### Table of surface energy, minimum direct gap and ionisation energy for films with (010) faces

Calculations with r2SCAN in VASP were carried out for 10 films with (010) faces, and the resulting surface energy, minimum direct gap and ionisation energy are collected in the table.

```
crystal           crystal structure    film  surface energy (J/m²)  minimum direct gap (eV)  ionisation energy (eV)
Sc3In2N5(010)                  Immm   4.5 Å                  1.121                     1.81                    4.03
AlIn2SbAs2(010)                Imm2   8.6 Å                  0.592                     1.03                    4.89
GaIn3Sb2As2(010)                 Cm   8.8 Å                  0.490                     1.06                    4.95
Ga3In2As5(010)                   Cm   6.2 Å                  0.668                     0.91                    5.19
Al2GaAs3(010)                  Imm2  12.1 Å                  0.884                     1.99                    5.42
AlGa2As2P(010)                   Cm   7.9 Å                  0.812                     1.67                    5.50
Zn5Te4Se(010)                    Cm   8.5 Å                  0.316                     2.31                    5.54
In2O3(010)                     Pbcn  11.1 Å                  1.579                     0.70                    6.59
V2O5(010)                      Pmmn   5.8 Å                  0.780                     2.08                    6.92
TaNbO5(010)                  P2_1/m   3.8 Å                  0.670                     3.31                    7.06
```

Within this table, minimum direct gap cannot be predicted from surface energy in any evident way. Although the surface energy is nearly equal for Ga3In2As5(010) (0.668 J/m²) and TaNbO5(010) (0.670 J/m²), their minimum direct gap differs clearly: 0.91 eV against 3.31 eV. Of the crystals listed, 3 contain oxygen. Their mean surface energy is 1.010 J/m², against 0.698 J/m² for the remainder.